# Ionisation energy, band gap and mean nearest-neighbour distance for a set of films that contain oxygen

We calculated ionisation energy, band gap and mean nearest-neighbour distance for 16 films that contain oxygen. The method was PBE, and the program was CP2K.

```json
[
  {"crystal": "HfSnO4(100)", "crystal structure": "Cmmm", "film": "10.1 Å", "ionisation energy (eV)": 7.2, "band gap (eV)": 0.8, "mean nearest-neighbour distance (Å)": 2.04},
  {"crystal": "MgO(001)", "crystal structure": "rock salt", "film": "10.5 Å", "ionisation energy (eV)": 5.0, "band gap (eV)": 3.5, "mean nearest-neighbour distance (Å)": 2.13},
  {"crystal": "ZrO2(100)", "crystal structure": "–", "film": "9 Å, Zr at the surface", "ionisation energy (eV)": 5.1, "band gap (eV)": 2.9, "mean nearest-neighbour distance (Å)": 2.07},
  {"crystal": "ZnO(10-10)", "crystal structure": "wurtzite", "film": "11.4 Å", "ionisation energy (eV)": 5.9, "band gap (eV)": 0.9, "mean nearest-neighbour distance (Å)": 1.95},
  {"crystal": "ZrSiO4(100)", "crystal structure": "I-4m2", "film": "3.7 Å", "ionisation energy (eV)": 7.4, "band gap (eV)": 3.6, "mean nearest-neighbour distance (Å)": 1.77},
  {"crystal": "GeO2(001)", "crystal structure": "P4_2/mnm", "film": "4.4 Å", "ionisation energy (eV)": 7.1, "band gap (eV)": 0.4, "mean nearest-neighbour distance (Å)": 1.81},
  {"crystal": "ScTaO4(001)", "crystal structure": "P2/c", "film": "10.3 Å", "ionisation energy (eV)": 6.8, "band gap (eV)": 3.4, "mean nearest-neighbour distance (Å)": 1.93},
  {"crystal": "Ba2PbO4(001)", "crystal structure": "I4/mmm", "film": "20.1 Å", "ionisation energy (eV)": 3.9, "band gap (eV)": 1.0, "mean nearest-neighbour distance (Å)": 2.35},
  {"crystal": "TaSi2BiO8(100)", "crystal structure": "I-4m2", "film": "6.9 Å", "ionisation energy (eV)": 6.8, "band gap (eV)": 2.9, "mean nearest-neighbour distance (Å)": 1.73},
  {"crystal": "HfO2(100)", "crystal structure": "I4_1/amd", "film": "6.0 Å", "ionisation energy (eV)": 6.6, "band gap (eV)": 4.1, "mean nearest-neighbour distance (Å)": 1.97},
  {"crystal": "Ta2O5(010)", "crystal structure": "Pmmn", "film": "19.5 Å", "ionisation energy (eV)": 5.5, "band gap (eV)": 1.2, "mean nearest-neighbour distance (Å)": 1.90},
  {"crystal": "TiO2(110)", "crystal structure": "P4_2/mnm", "film": "9.7 Å", "ionisation energy (eV)": 7.5, "band gap (eV)": 1.3, "mean nearest-neighbour distance (Å)": 1.90},
  {"crystal": "Ag4WO4(001)", "crystal structure": "I4/mmm", "film": "9.7 Å", "ionisation energy (eV)": 5.3, "band gap (eV)": 1.4, "mean nearest-neighbour distance (Å)": 2.12},
  {"crystal": "Bi2SeO2(101)", "crystal structure": "I4/mmm", "film": "7.5 Å", "ionisation energy (eV)": 4.9, "band gap (eV)": 1.6, "mean nearest-neighbour distance (Å)": 2.36},
  {"crystal": "PbCO3(010)", "crystal structure": "Pnma", "film": "5.2 Å", "ionisation energy (eV)": 6.6, "band gap (eV)": 3.7, "mean nearest-neighbour distance (Å)": 1.52},
  {"crystal": "La2O3(0001)", "crystal structure": "P-3m1", "film": "18.1 Å", "ionisation energy (eV)": 5.5, "band gap (eV)": 3.9, "mean nearest-neighbour distance (Å)": 2.45}
]
```

La2O3(0001) has the largest mean nearest-neighbour distance in the table, at 2.45 Å. PbCO3(010) has the smallest, at 1.52 Å. As a tendency, a larger mean nearest-neighbour distance goes with a lower ionisation energy. HfSnO4(100) and Ta2O5(010) go against the tendency. The mean nearest-neighbour distance is larger for HfSnO4(100), at 2.04 Å against 1.90 Å. Its ionisation energy is still higher, at 7.2 eV against 5.5 eV. TiO2(110) and PbCO3(010) form one more exception. TiO2(110) has the larger mean nearest-neighbour distance of the two, 1.90 Å against 1.52 Å. Its ionisation energy is higher all the same, 7.5 eV against 6.6 eV.